### Results for crystals with the spinel structure that contain sulfur: lattice parameter a and density

The table lists the lattice parameter a and density of 10 crystals with the spinel structure that contain sulfur, calculated with PET-OMAD-S in UPET. The mean atomic mass is not a calculated result. It follows from the formula.

| crystal | mean atomic mass (u) | a (Å) | density (g/cm³) |
|---|---|---|---|
| MgAl2S4 | 29.5 | 10.1520 | 2.622 |
| ZnAl2S4 | 35.4 | 9.9724 | 3.316 |
| Al2CdS4 | 42.1 | 10.2485 | 3.636 |
| CaCo2S4 | 40.9 | 9.9673 | 3.839 |
| Y2CdS4 | 59.8 | 11.1326 | 4.029 |
| Al2HgS4 | 54.7 | 10.2649 | 4.702 |
| ZnCo2S4 | 44.5 | 9.4722 | 4.869 |
| CoNi2S4 | 43.5 | 9.2353 | 5.136 |
| In2HgS4 | 79.8 | 10.8755 | 5.768 |
| CuIr2S4 | 82.3 | 9.7800 | 8.183 |

Crystals with a higher mean atomic mass mostly have a higher density as well. Compare Y2CdS4 and CoNi2S4: the mean atomic mass of Y2CdS4 is higher (59.8 u against 43.5 u), while its density of 4.029 g/cm³ is lower than the 5.136 g/cm³ of CoNi2S4. Y2CdS4 has the heavier atoms but still the lower density. The reason is its volume per atom of 24.6 Å³, against 14.1 Å³ for CoNi2S4. Density is mass over volume, and here the volume difference dominates. Among the 4 crystals that contain aluminium, the density averages 3.569 g/cm³. The other crystals average 5.304 g/cm³. At the two ends of the density range are CuIr2S4, with 8.183 g/cm³, and MgAl2S4, with 2.622 g/cm³.